Below are 8 point defects in crystals that contain tantalum. Their substitution energy and density of states near the Fermi level come from calculations with rVV10 in VASP.

```
crystal     crystal structure                      defect  substitution energy (eV)  DOS within 0.4 eV of the Fermi level (states/eV per atom)
TaNbPdSe6                  Cm  Sb-doped, cell of 45 atoms                      1.40                                                       0.28
Hf4TaTe4S6              P-3m1   I-doped, cell of 60 atoms                     -0.38                                                       0.39
TaS2                     R-3m  Te-doped, cell of 24 atoms                      1.53                                                       0.49
TaWSe3S                  P3m1  Fe-doped, cell of 24 atoms                      1.94                                                       0.52
TaMnTe2Se2              P-6m2  Mg-doped, cell of 24 atoms                     -0.04                                                       0.64
Hf3TaTeSe7               P3m1  Sb-doped, cell of 48 atoms                      1.05                                                       0.21
TaWO4                   P-6m2  Nb-doped, cell of 24 atoms                     -0.01                                                       0.33
TaMo4Se10                  P1  Sb-doped, cell of 30 atoms                      3.11                                                       0.30
```

We see no clear link between the substitution energy and the density of states near the Fermi level here. In the table, the density of states near the Fermi level ranges from 0.21 states/eV per atom for Sb-doped Hf3TaTeSe7 to 0.64 states/eV per atom for Mg-doped TaMnTe2Se2. So Mg-doped TaMnTe2Se2 has the highest density of states near the Fermi level and Sb-doped Hf3TaTeSe7 the lowest density of states near the Fermi level.